# Computed minimum direct gap, formation energy, maximum zone-centre phonon frequency without LO shift and mean nearest-neighbour distance of selected crystals that contain indium

For 14 crystals that contain indium, the minimum direct gap, formation energy, maximum zone-centre phonon frequency without LO shift and mean nearest-neighbour distance were calculated with PBE using Quantum ESPRESSO, and the results are given below. These calculations do not show whether all of these crystals can be made, and some of them exist only on paper.

| crystal | structure | minimum direct gap (eV) | formation energy (eV/atom) | max. phonon at Γ, no LO shift (cm⁻¹) | mean nearest-neighbour distance (Å) |
|---|---|---|---|---|---|
| Al2GaInSb4 | P-42m | 0.278 | -0.148 | 305.9 | 2.723 |
| Al2InSb3 | P3m1 | 0.443 | -0.144 | 308.8 | 2.716 |
| InBSbP | R3m | 0.543 | 0.115 | 664.2 | 2.207 |
| Al3InSb4 | P-43m | 0.784 | -0.151 | 310.2 | 2.722 |
| Al2In3BN6 | P31m | 0.792 | -0.295 | 890.9 | 1.830 |
| YInN2 | P3m1 | 0.807 | -0.706 | 515.4 | 2.208 |
| InAlN2 | Pmn2_1 | 0.985 | -0.579 | 702.4 | 1.962 |
| In3I2Br | P-6m2 | 1.086 | -0.616 | 98.6 | 3.440 |
| Al3InN4 | P3m1 | 1.320 | -0.928 | 793.7 | 1.926 |
| Sc3InN4 | C2/m | 1.445 | -1.339 | 596.8 | 2.239 |
| RbZr2InO6 | I-42m | 1.722 | -2.526 | 751.0 | 2.197 |
| GaInB2N4 | P-42m | 1.774 | -0.162 | 881.6 | 1.757 |
| ScInN2 | Pmmn | 1.874 | -0.774 | 551.7 | 2.260 |
| TaInO4 | Cmmm | 2.471 | -2.308 | 770.1 | 2.021 |

Al2In3BN6 has the highest maximum zone-centre phonon frequency without LO shift in the table, 890.9 cm⁻¹, and In3I2Br has the lowest, 98.6 cm⁻¹. The maximum zone-centre phonon frequency without LO shift and the mean nearest-neighbour distance tend to move in opposite directions: a higher maximum zone-centre phonon frequency without LO shift usually goes with a smaller mean nearest-neighbour distance. Al3InSb4 and Al2InSb3 break the pattern. The maximum zone-centre phonon frequency without LO shift is 310.2 cm⁻¹ for Al3InSb4 and 308.8 cm⁻¹ for Al2InSb3, yet the mean nearest-neighbour distance of Al3InSb4, 2.722 Å, is larger than the 2.716 Å of Al2InSb3. For the 3 crystals that contain boron, the mean maximum zone-centre phonon frequency without LO shift comes to 812.2 cm⁻¹. The remaining crystals have a mean of 518.6 cm⁻¹.